This table contains calculated values of electron affinity, ionisation energy and band gap for 8 films that contain oxygen. The calculations used SCAN and were carried out in VASP 6.6.1. Atomic positions and cell parameters were taken from a preceding LDA relaxation.

```
crystal       crystal structure                     film  electron affinity (eV)  ionisation energy (eV)  band gap (eV)
TaNO(001)                P2_1/c                    5.1 Å                    4.91                    7.13            2.2
Ta2O5(110)                 Cmmm                   11.0 Å                    3.97                    6.81            2.8
YClO(101)                P4/nmm                    9.9 Å                    1.78                    6.62            4.8
MgCd3O4(110)                  –  14 Å, Mg at the surface                    4.66                    5.36            0.7
AlGaO3(001)                C2/m                   11.0 Å                    5.01                    7.09            2.1
TiSiO4(010)                Cmmm                   15.6 Å                    6.59                    7.84            1.3
HfGeO4(100)                Cmmm                   12.9 Å                    6.51                    8.30            1.8
Ag6SeO2(111)                  –   8 Å, Se at the surface                    4.19                    5.38            1.2
```

The largest value of ionisation energy is found for HfGeO4(100), the smallest for MgCd3O4(110). The two values are 8.30 eV and 5.36 eV. The data show a tendency for a higher ionisation energy to go with a larger electron affinity. Ta2O5(110) and MgCd3O4(110) deviate from this tendency. Ta2O5(110) has the higher ionisation energy of the two (6.81 eV against 5.36 eV), yet its electron affinity is smaller than that of MgCd3O4(110) (3.97 eV against 4.66 eV).